For this sheet I ran WC calculations in GPAW on 9 crystals with the rutile structure. The table gives the resulting band gap, density and lattice parameter a. I did not calculate the mean atomic mass. It is fixed by the chemical formula alone.

| crystal | band gap (eV) | density (g/cm³) | a (Å) | mean atomic mass (u) |
|---|---|---|---|---|
| SiS2 | 0.000 | 3.0 | 5.5720 | 30.7 |
| RuO2 | 0.000 | 7.2 | 4.4642 | 44.4 |
| IrO2 | 0.000 | 11.8 | 4.4710 | 74.7 |
| MgCl2 | 4.574 | 2.4 | 5.9195 | 31.7 |
| SiSe2 | 0.000 | 4.9 | 5.9164 | 62.0 |
| TiO2 | 1.851 | 4.3 | 4.5991 | 26.6 |
| PbO2 | 0.000 | 9.4 | 4.9880 | 79.7 |
| HfO2 | 3.832 | 9.3 | 4.8375 | 70.2 |
| CaCl2 | 5.268 | 2.2 | 6.3533 | 37.0 |

The lattice parameter a is largest for CaCl2, with 6.3533 Å, and smallest for RuO2, with 4.4642 Å. Crystals with a higher density mostly have a smaller lattice parameter a. Not every pair follows this. For PbO2 the density is 9.4 g/cm³ and for RuO2 it is 7.2 g/cm³, so PbO2 has the higher density, yet the lattice parameter a of PbO2, 4.9880 Å, is larger than that of RuO2, 4.4642 Å. The 5 crystals that contain oxygen have a mean lattice parameter a of 4.6720 Å. For the others the mean is 5.9403 Å.